## Crystals of space group Imma that contain fluorine: calculated formation energy and lattice parameter a

Calculations with PBE+U in VASP 6.6.1 supply the formation energy and lattice parameter a of the 13 crystals of space group Imma that contain fluorine gathered in the following table. Only the mean atomic mass was not calculated, since it follows directly from the formula.

| crystal | formation energy (eV/atom) | a (Å) | mean atomic mass (u) |
|---|---|---|---|
| CsMnNiF6 | -2.760 | 7.26 | 40 |
| KFePdF5 | -2.352 | 6.36 | 37 |
| Na2MgVF7 | -3.356 | 7.31 | 23 |
| NaNi3F7 | -2.400 | 7.01 | 30 |
| Na2InNiF7 | -2.796 | 7.51 | 32 |
| CsMnInF6 | -2.981 | 7.74 | 46 |
| RbFePdF5 | -2.357 | 6.52 | 43 |
| Co2OF3 | -2.022 | 6.25 | 32 |
| NaSrFe2F7 | -3.121 | 7.59 | 32 |
| CsYNiF6 | -3.452 | 7.69 | 44 |
| RbHoFeF6 | -3.515 | 7.64 | 47 |
| CsMgCrF6 | -3.393 | 7.36 | 36 |
| NaMn3F7 | -2.916 | 7.47 | 29 |

Crystals with a higher formation energy mostly have a smaller lattice parameter a. One exception is Na2InNiF7: its formation energy is higher than that of Na2MgVF7 (-2.796 eV/atom against -3.356 eV/atom), yet its lattice parameter a, 7.51 Å, is larger than that of Na2MgVF7, 7.31 Å. Of the crystals listed, CsMnInF6 has the largest lattice parameter a, 7.74 Å, and Co2OF3 the smallest, 6.25 Å.

As with any calculations of this type, they do not establish that all of these crystals can be made, and some exist only on paper.